## Electron affinity and ionisation energy of films with (010) faces that contain arsenic

We calculated the electron affinity and ionisation energy of 10 films with (010) faces that contain arsenic with HSE06@PBE in GPAW, and the results are listed below. The crystal structures had been relaxed beforehand with PBEsol.

```
crystal,crystal structure,film,electron affinity (eV),ionisation energy (eV)
Ga3AsP2(010),Imm2,17.5 Å,4.0,5.506
AlGa3SbAs3(010),Cm,10.2 Å,4.0,5.219
Ga3SbAs2(010),Cc,7.1 Å,3.6,5.082
Ga5SbAs4(010),Cm,6.1 Å,4.5,5.249
Ga2AsP(010),Cm,5.9 Å,4.3,5.867
Ga4Sb2AsP(010),Cm,8.3 Å,3.8,5.115
Al5InAs3P3(010),Cm,6.0 Å,4.9,5.867
CdAs(010),Pbca,7.8 Å,3.7,4.913
Al2GaIn2As5(010),Cm,6.2 Å,4.5,5.492
Al6SbAs3P2(010),Cm,18.1 Å,4.2,5.490
```

No crystal here goes above the electron affinity of Al5InAs3P3(010), which is 4.9 eV, or below that of Ga3SbAs2(010), which is 3.6 eV. On the whole, crystals with a higher ionisation energy also have a larger electron affinity, though not every pair follows this. Not all crystals follow this pattern. The ionisation energy is higher for Ga3AsP2(010) (5.506 eV) than for Ga5SbAs4(010) (5.249 eV), whereas the electron affinity of Ga3AsP2(010) (4.0 eV) is smaller than that of Ga5SbAs4(010) (4.5 eV). The mean electron affinity is 4.4 eV among the 4 crystals that contain aluminium, compared with 4.0 eV among the rest.